**Calculated transverse speed of sound, elastic constant C44 and Young's modulus for elemental crystals**

Calculated with rev-vdW-DF2 in CP2K 2026.2, the transverse speed of sound, elastic constant C44 and Young's modulus of 9 elemental crystals are collected in the table below.

```json
[
  {"crystal": "C", "structure": "diamond", "transverse speed of sound (km/s)": 12.2, "C44 (GPa)": 559.0, "Young's modulus (GPa)": 1109},
  {"crystal": "C", "structure": "P6_3/mmc", "transverse speed of sound (km/s)": 12.2, "C44 (GPa)": 476.1, "Young's modulus (GPa)": 1114},
  {"crystal": "Tc", "structure": "fcc", "transverse speed of sound (km/s)": 3.6, "C44 (GPa)": 175.2, "Young's modulus (GPa)": 373},
  {"crystal": "Mn", "structure": "fcc", "transverse speed of sound (km/s)": 3.8, "C44 (GPa)": 173.2, "Young's modulus (GPa)": 330},
  {"crystal": "W", "structure": "bcc", "transverse speed of sound (km/s)": 2.8, "C44 (GPa)": 147.6, "Young's modulus (GPa)": 398},
  {"crystal": "Si", "structure": "diamond", "transverse speed of sound (km/s)": 5.3, "C44 (GPa)": 77.7, "Young's modulus (GPa)": 157},
  {"crystal": "Pd", "structure": "fcc", "transverse speed of sound (km/s)": 2.1, "C44 (GPa)": 72.8, "Young's modulus (GPa)": 136},
  {"crystal": "Ta", "structure": "bcc", "transverse speed of sound (km/s)": 2.0, "C44 (GPa)": 72.7, "Young's modulus (GPa)": 177},
  {"crystal": "Nb", "structure": "bcc", "transverse speed of sound (km/s)": 1.7, "C44 (GPa)": 13.8, "Young's modulus (GPa)": 74}
]
```

The transverse speed of sound and the elastic constant C44 mostly rise together across the table. The tendency fails for Si and Tc. Although Si has the higher transverse speed of sound, 5.3 km/s against 3.6 km/s, its elastic constant C44 of 77.7 GPa is lower than the 175.2 GPa of Tc.